# A table of band gap and mean nearest-neighbour distance for crystals that contain scandium

The band gap and mean nearest-neighbour distance in this table came from PBEsol calculations run in VASP, one for each of the 10 crystals that contain scandium.

```
crystal,structure,band gap (eV),mean nearest-neighbour distance (Å)
ScCu2PS2,I4/mmm,0.00,2.39
ScTi3Ru4,Im-3m,0.00,2.66
Sc2GaC,P6_3/mmc,0.00,2.46
Sc3Au2Rh,P-3m1,0.00,2.80
ScAl2,cubic Laves,0.00,2.82
YSc4AlInN7,Cm,0.59,2.18
ScAlCO,P6_3mc,1.17,1.95
Sc2AlInN4,Pmm2,1.19,2.17
YScAlGaN4,Pm,1.78,1.97
Lu2YScO6,R3,4.07,2.14
```

The largest mean nearest-neighbour distance in the table belonged to ScAl2 (2.82 Å), and the smallest mean nearest-neighbour distance belonged to ScAlCO (1.95 Å). When we lined up mean nearest-neighbour distance against band gap, the crystals with a larger mean nearest-neighbour distance mostly had a smaller band gap, though not in every case. Lu2YScO6 and ScAlCO were among the cases that broke the trend. With 2.14 Å, Lu2YScO6 had a mean nearest-neighbour distance that was larger than the 1.95 Å of ScAlCO, and still its band gap of 4.07 eV was larger than the 1.17 eV of ScAlCO. For Sc2AlInN4 and Lu2YScO6 the mean nearest-neighbour distance was practically the same (2.17 Å and 2.14 Å), while the band gap was not, with 1.19 eV for Sc2AlInN4 and 4.07 eV for Lu2YScO6. With PBEsol, calculated band gaps usually come out smaller than the measured values.